We calculate the transverse speed of sound and density of 20 crystals that contain germanium. We use MACE-MPA-0 and run the calculations in MACE. The table below shows the results.

```
crystal        structure  transverse speed of sound (km/s)  density (g/cm³)
Mg3Si2GeSb6         P31m                             1.257              4.0
Ti2GeSnO8           Cmm2                             4.353              5.3
Cs4GePb3Br12       Im-3m                             1.429              4.4
HfCo6Si3Ge3        P-6m2                             3.498              8.4
CdAu2Ru2Ge         P-6m2                             1.569             13.2
Mg2TiGeO6             R3                             4.401              4.3
Mg2GeSnO6             Cm                             3.330              4.6
LaGe3         Cu3Au type                             2.251              6.7
BeCoNiGe           F-43m                             2.880              7.9
VW2SiGe5              Cm                             3.574             10.0
Ge3Sn3N8            R-3m                             3.849              6.9
ZnGeCl6              R-3                             1.810              3.1
Si11Ge                Cm                             4.529              2.5
Si2GeSn3O12           P1                             2.102              3.9
GeSnSe4             Imma                             1.723              5.4
MnCo3Ge3Pb            R3                             1.976              9.4
Ge2SnC               R3m                             2.376              5.9
Ni2PdPtGe4            Pm                             2.175              9.6
GeSnO4             I-4m2                             3.323              5.6
VAlMoGe3              Cm                             3.758              7.2
```

Compare the transverse speed of sound with the density. No clear trend links them in this set. The 3 crystals that contain cobalt have a mean density of 8.6 g/cm³. The others have a mean of 6.0 g/cm³.